Here are 11 point defects in crystals that contain tellurium with their maximum shift of a host atom, outward shift of the neighbours and defect formation energy. Every value comes from a PET-OMat-S calculation run in UPET 0.3.1.

```
crystal    crystal structure                                                                 defect  max. shift of a host atom (Å)  mean outward shift of neighbours (Å)  defect formation energy (eV)
KLiTe                 P4/nmm  Te vacancy, +1.5% biaxial strain in the (001) plane, cell of 23 atoms                          0.038                                  0.00                         4.018
Ge7Te6Se                  R3                      Se-on-Te antisite (site 1 of 2), cell of 28 atoms                          0.131                                 −0.06                        −0.188
Zn3TeSeS                P3m1                    Zn vacancy (next to 1 S and 3 Se), cell of 35 atoms                          0.156                                 −0.04                         2.752
Zn3Te2Se                P3m1                      Se-on-Te antisite (site 1 of 2), cell of 24 atoms                          0.166                                 −0.12                        −0.423
MgTe                wurtzite                                           Mg vacancy, cell of 35 atoms                          0.171                                 −0.16                         1.604
GeSn2Te4                C2/m                                           Ge vacancy, cell of 34 atoms                          0.244                                  0.02                         0.394
Ge2Sb2Te5                 Cm                             Te vacancy (site 4 of 5), cell of 35 atoms                          0.252                                  0.17                         1.273
MgZnTe2                  R3m                      Te-on-Zn antisite (site 2 of 2), cell of 32 atoms                          0.355                                  0.26                         2.385
Zn5TeSeS3               Imm2                             Zn vacancy (site 2 of 5), cell of 29 atoms                          0.562                                 −0.31                         1.898
As2Te3                     –                      Te vacancy (site 2 of 2), sheet, cell of 29 atoms                          1.112                                 −0.38                         0.596
BiSb3Te6                   –                      Sb vacancy (site 3 of 3), sheet, cell of 19 atoms                          2.042                                  0.14                         1.461
```

In this set, the outward shift of the neighbours does not follow the defect formation energy in any obvious way. The Te vacancy in KLiTe has the highest defect formation energy in the table, at 4.018 eV, and the Se-on-Te antisite in Zn3Te2Se the lowest, at −0.423 eV.

All defects are taken as neutral. Their energies assume that atoms are exchanged with the pure elements.